### Entropy at 298 K, linear thermal expansion coefficient at 300 K, mean nearest-neighbour distance and Poisson's ratio for a set of crystals that contain indium

The table lists the entropy at 298 K, linear thermal expansion coefficient at 300 K, mean nearest-neighbour distance and Poisson's ratio of 6 crystals that contain indium. All values were calculated with PBEsol in VASP 6.6.1.

```
crystal           entropy at 298 K (J/(K·mol of atoms))  linear thermal expansion at 300 K (×10⁻⁶/K)  mean nearest-neighbour distance (Å)  Poisson's ratio
Ga2InSb3 (I-4m2)                                     41                                         6.13                                 2.69            0.272
AlIn2As3 (Imm2)                                      35                                         4.76                                 2.52            0.285
In4AsP3 (P-43m)                                      34                                         4.66                                 2.56            0.292
Ga2InP3 (P3m1)                                       29                                         4.69                                 2.38            0.261
Sc2InN3 (I4/mmm)                                     19                                         8.74                                 2.22            0.229
InBO3 (R-3c)                                         16                                         4.78                                 1.54            0.311
```

The mean nearest-neighbour distance ranges from 1.54 Å for InBO3 to 2.69 Å for Ga2InSb3. In most pairs of crystals, the one with the larger mean nearest-neighbour distance also has the higher entropy at 298 K. In4AsP3 and AlIn2As3 go against this. Although In4AsP3 has the larger mean nearest-neighbour distance of the two (2.56 Å and 2.52 Å), its entropy at 298 K of 34 J/(K·mol of atoms) is lower than the 35 J/(K·mol of atoms) of AlIn2As3.